**Crystals that contain magnesium: calculated electronic permittivities**

Calculations with PBEsol in VASP 6.6.1 were carried out for 11 crystals that contain magnesium, and the resulting electronic permittivities are collected below. The mean atomic mass is not a result of the calculations but follows from the formula.

```
crystal,electronic relative permittivity,mean atomic mass (u)
MgF2 (P4_2/mnm),2.00,20.77
MgF2 (P6_222),1.51,20.77
Mg4ZnO5 (I4/m),3.54,24.26
Mg3ZnS2O2 (Cmmm),5.20,29.30
Mg6SeS5 (P3m1),4.23,32.09
Sr2MgSO6 (Fm-3m),3.79,32.76
Mg3ZnS4 (Cmmm),6.38,33.32
Mg4AsBrCl4 (Amm2),3.64,39.38
KLiMgTe2 (I-4m2),5.15,65.11
MgZn2Se3 (Imm2),6.35,65.33
MgPb2SeS2 (P3m1),7.28,96.97
```

Of the crystals listed, MgPb2SeS2 has the highest electronic permittivity, at 7.28, and MgF2 (P6_222) the lowest, at 1.51. On the whole, the electronic permittivity is higher where the mean atomic mass is higher, although the tendency is not strict. One departure from this is found for Mg4AsBrCl4 compared with Mg3ZnS2O2. The mean atomic mass is higher for Mg4AsBrCl4 (39.38 u against 29.30 u), but the electronic permittivity is lower (3.64 against 5.20). For Sr2MgSO6 (32.76 u) and Mg3ZnS4 (33.32 u), the mean atomic mass is nearly the same, whereas the electronic permittivity is 3.79 for the former and 6.38 for the latter.